For 7 selenium interstitials, the maximum gap near the Fermi level and maximum shift of a host atom listed here were obtained from calculations with r2SCAN, carried out in the unnamed plane-wave code.

```
crystal      crystal structure                             defect  max. gap near the Fermi level (eV)  max. shift of a host atom (Å)
SrSe                 rock salt  Se interstitial, cell of 33 atoms                                 2.4                          0.531
Ge2Se3S                     C2  Se interstitial, cell of 49 atoms                                 2.0                          1.113
MgZnSe2                   R-3m  Se interstitial, cell of 29 atoms                                 1.6                          1.079
AlGaCu2Se4                 I-4  Se interstitial, cell of 41 atoms                                 1.0                          1.200
Sr2ZrCu2Se5               C2/m  Se interstitial, cell of 31 atoms                                 0.6                          1.240
Zr2Sn2SeS7                  Cm  Se interstitial, cell of 25 atoms                                 0.4                          1.679
Zn3Hg2Se5                 Imm2  Se interstitial, cell of 31 atoms                                 0.4                          1.244
```

Taken as a whole, the table shows a smaller maximum shift of a host atom for crystals whose maximum gap near the Fermi level is larger. The tendency does not hold for the Se interstitial in Ge2Se3S and the Se interstitial in MgZnSe2. With a maximum gap near the Fermi level of 2.0 eV, the Se interstitial in Ge2Se3S lies above the Se interstitial in MgZnSe2 at 1.6 eV, yet the maximum shift of a host atom of the Se interstitial in Ge2Se3S is larger, with 1.113 Å against 1.079 Å.